### Computed distance to the site's neighbours, change in volume per atom and substitution energy for a set of point defects in crystals that contain tellurium

This table summarises the distance to the site's neighbours, change in volume per atom and substitution energy of 11 point defects in crystals that contain tellurium. Each value comes from an r2SCAN calculation run in VASP 6.6.1.

| crystal | crystal structure | defect | mean distance to neighbours (Å) | change in volume (%) | substitution energy (eV) |
|---|---|---|---|---|---|
| ScTe | NiAs type | Bi-doped, cell of 36 atoms | 3.174 | 1.786 | 3.882 |
| GeSnSb2Te5 | Cm | Br-doped, cell of 36 atoms | 3.160 | 0.358 | -0.835 |
| SrHfSb2Te2 | P4mm | In-doped, cell of 24 atoms | 3.064 | 0.837 | 0.177 |
| GaIn2Te2Se | P3m1 | Ge-doped, cell of 24 atoms | 2.964 | 0.031 | 0.530 |
| Li2Cu2TeSe | P4mm | Br-doped, cell of 24 atoms | 2.897 | -0.073 | 0.361 |
| MgTe | wurtzite | Hg-doped, cell of 36 atoms | 2.854 | 0.299 | 1.817 |
| Al2CdTe4 | I4_1/amd | Ag-doped, cell of 28 atoms | 2.762 | -0.955 | 1.169 |
| AlCuTeS | I2_12_12_1 | Cd-doped, cell of 32 atoms | 2.652 | 1.332 | 1.044 |
| Cd4TeSe3 | P3m1 | Al-doped, cell of 32 atoms | 2.588 | -0.035 | 0.549 |
| Cd4Te2SeS | R3m | Al-doped, cell of 32 atoms | 2.526 | -0.524 | 0.633 |
| PdTe2 | CdI2 type | P-doped, cell of 27 atoms | 2.447 | -1.350 | 0.833 |

The distance to the site's neighbours ranges from 2.447 Å for P-doped PdTe2 to 3.174 Å for Bi-doped ScTe. The change in volume per atom and the distance to the site's neighbours broadly move together: crystals with a larger change in volume per atom mostly show a larger distance to the site's neighbours. Compare Cd-doped AlCuTeS with Ge-doped GaIn2Te2Se: the former has the larger change in volume per atom, at 1.332 % against 0.031 %, but its distance to the site's neighbours of 2.652 Å is smaller than the 2.964 Å of Ge-doped GaIn2Te2Se.